### Crystals that contain sulfur: formation energy, density and longitudinal speed of sound

For 11 crystals that contain sulfur, unnamed-code calculations at the r2SCAN level give the formation energy, density and longitudinal speed of sound shown below.

```
crystal,structure,formation energy (eV/atom),density (g/cm³),longitudinal speed of sound (km/s)
InCuTeS,P1,-0.454,5.51,4.007
Ge3SeS2,P-3m1,-0.146,4.88,5.244
Sn3PbSe2S2,P4/mmm,-0.449,6.16,3.981
Sn3PbSeS3,P4/mmm,-0.454,5.94,4.094
GaInS2,P4/mmm,-0.487,5.10,4.601
SnSeS,Imma,-0.464,5.00,3.909
Ba2AlOsS6,Fm-3m,-1.168,5.27,4.992
Hg4Se3S,Cm,-0.240,7.76,2.984
GeS,rock salt,-0.157,4.43,5.563
Ca2Mg4Te5S,C2/m,-1.340,4.38,4.440
Sn3PbSe3S,P4/mmm,-0.458,6.37,3.882
```

Longitudinal speed of sound ranges from 2.984 km/s for Hg4Se3S to 5.563 km/s for GeS. A higher longitudinal speed of sound tends to go with a lower density. Sn3PbSeS3 and SnSeS break the pattern. The longitudinal speed of sound of Sn3PbSeS3 is higher (4.094 km/s against 3.909 km/s), but its density is higher (5.94 g/cm³ against 5.00 g/cm³). Ge3SeS2 and Ca2Mg4Te5S are another exception. Ge3SeS2 has the higher longitudinal speed of sound (5.244 km/s against 4.440 km/s), yet its density is higher than that of Ca2Mg4Te5S (4.88 g/cm³ against 4.38 g/cm³). The 6 crystals that contain selenium have a mean longitudinal speed of sound of 4.016 km/s. The others average 4.721 km/s.